For 7 films that contain germanium, the table gives the work function and density of states near the Fermi level obtained from PBE calculations in CP2K.

```
crystal         crystal structure                     film  work function (eV)  DOS within 0.2 eV of the Fermi level (states/eV per atom)
TaW2Si2Ge(010)                  –   8 Å, Ta at the surface               3.534                                                      0.432
NiPdGe2(010)               P2_1/m                    3.6 Å               4.646                                                      0.616
NiGe(100)                    Pnma                   13.5 Å               4.649                                                      0.486
AlNi2Ge(001)                    –  10 Å, Ge at the surface               4.692                                                      0.779
CoNiSiGe(110)                Pmm2                    9.0 Å               4.768                                                      0.646
W3Si4Ge2(100)                Fmm2                    4.6 Å               4.770                                                      0.686
NiIrGe(001)                P4/nmm                   12.2 Å               4.854                                                      0.969
```

Of all entries, NiIrGe(001) shows the highest density of states near the Fermi level and TaW2Si2Ge(010) the lowest, with 0.969 states/eV per atom and 0.432 states/eV per atom respectively. Crystals with a higher density of states near the Fermi level mostly have a larger work function as well. An exception is NiPdGe2(010) against NiGe(100): NiPdGe2(010) has the higher density of states near the Fermi level of the two (0.616 states/eV per atom against 0.486 states/eV per atom), yet its work function of 4.646 eV is smaller than that of NiGe(100) (4.649 eV).